## Computed density of states near the Fermi level and mean nearest-neighbour distance for films that contain bismuth

Values for density of states near the Fermi level and mean nearest-neighbour distance of 11 films that contain bismuth come from PBE calculations run in GPAW 26.7.0.

```json
[
  {"crystal": "Ni3Bi2As4(111)", "crystal structure": "–", "film": "10 Å, Bi at the surface", "DOS within 0.2 eV of the Fermi level (states/eV per atom)": 0.66, "mean nearest-neighbour distance (Å)": 2.550},
  {"crystal": "SnBi(11-20)", "crystal structure": "–", "film": "9 Å, Sn at the surface", "DOS within 0.2 eV of the Fermi level (states/eV per atom)": 0.64, "mean nearest-neighbour distance (Å)": 3.006},
  {"crystal": "In2Bi3(11-20)", "crystal structure": "–", "film": "12 Å, In at the surface", "DOS within 0.2 eV of the Fermi level (states/eV per atom)": 0.58, "mean nearest-neighbour distance (Å)": 3.087},
  {"crystal": "Sn2Bi3(11-20)", "crystal structure": "–", "film": "12 Å, Sn at the surface", "DOS within 0.2 eV of the Fermi level (states/eV per atom)": 0.58, "mean nearest-neighbour distance (Å)": 3.024},
  {"crystal": "InBi(100)", "crystal structure": "P4/nmm", "film": "12.4 Å", "DOS within 0.2 eV of the Fermi level (states/eV per atom)": 0.57, "mean nearest-neighbour distance (Å)": 3.217},
  {"crystal": "AuBi2(111)", "crystal structure": "–", "film": "8 Å, Bi at the surface", "DOS within 0.2 eV of the Fermi level (states/eV per atom)": 0.45, "mean nearest-neighbour distance (Å)": 3.037},
  {"crystal": "NaBi(110)", "crystal structure": "P4/mmm", "film": "9.7 Å", "DOS within 0.2 eV of the Fermi level (states/eV per atom)": 0.44, "mean nearest-neighbour distance (Å)": 3.279},
  {"crystal": "In2BiSb(100)", "crystal structure": "–", "film": "10 Å, Sb at the surface", "DOS within 0.2 eV of the Fermi level (states/eV per atom)": 0.35, "mean nearest-neighbour distance (Å)": 3.094},
  {"crystal": "LuPtBi(110)", "crystal structure": "half-Heusler", "film": "7.1 Å", "DOS within 0.2 eV of the Fermi level (states/eV per atom)": 0.31, "mean nearest-neighbour distance (Å)": 2.828},
  {"crystal": "In2BiAs(100)", "crystal structure": "–", "film": "10 Å, As at the surface", "DOS within 0.2 eV of the Fermi level (states/eV per atom)": 0.29, "mean nearest-neighbour distance (Å)": 2.849},
  {"crystal": "Bi3Sb(010)", "crystal structure": "Cm", "film": "6.8 Å", "DOS within 0.2 eV of the Fermi level (states/eV per atom)": 0.27, "mean nearest-neighbour distance (Å)": 2.945}
]
```

Here the density of states near the Fermi level and the mean nearest-neighbour distance look unrelated. At 0.66 states/eV per atom, the density of states near the Fermi level of Ni3Bi2As4(111) is the highest here. The density of states near the Fermi level of Bi3Sb(010), 0.27 states/eV per atom, is the lowest.